For 7 point defects in crystals that contain iron, the defect formation energy, outward shift of the neighbours and maximum shift of a host atom were computed with PBE using Quantum ESPRESSO 7.5, and the results are collected in the following table.

```
crystal	crystal structure	defect	defect formation energy (eV)	mean outward shift of neighbours (Å)	max. shift of a host atom (Å)
LiFePHO5	P-1	O vacancy (site 1 of 5), cell of 35 atoms	3.92	-1.22	1.227
Fe6NiPt	P4/mmm	Fe vacancy (next to 8 Fe), cell of 31 atoms	1.62	-0.08	0.085
Fe7Co	Im-3m	Fe-on-Co antisite, cell of 32 atoms	0.03	0.01	0.007
Mn2FeIr	Heusler	Ir-on-Mn antisite, cell of 32 atoms	0.66	0.03	0.074
FeH4Cl2O2	C2/m	H vacancy, cell of 35 atoms	0.73	0.09	0.268
FeS2	Pnnm	S-on-Fe antisite, cell of 24 atoms	4.29	0.16	0.184
BiFeO3	R3c	Bi-on-Fe antisite, cell of 30 atoms	2.18	0.24	0.297
```

A broad positive relation between defect formation energy and maximum shift of a host atom is observed: a higher defect formation energy mostly goes with a larger maximum shift of a host atom. A counterexample is the S-on-Fe antisite in FeS2, whose defect formation energy (4.29 eV) is higher than that of the Bi-on-Fe antisite in BiFeO3 (2.18 eV) but whose maximum shift of a host atom (0.184 Å) is smaller than the value for the Bi-on-Fe antisite in BiFeO3 (0.297 Å). The lowest defect formation energy was calculated for the Fe-on-Co antisite in Fe7Co, 0.03 eV, whereas the S-on-Fe antisite in FeS2 reaches the highest defect formation energy in the set, 4.29 eV. All defects are taken as neutral. Their energies are given for exchange of atoms with the pure elements.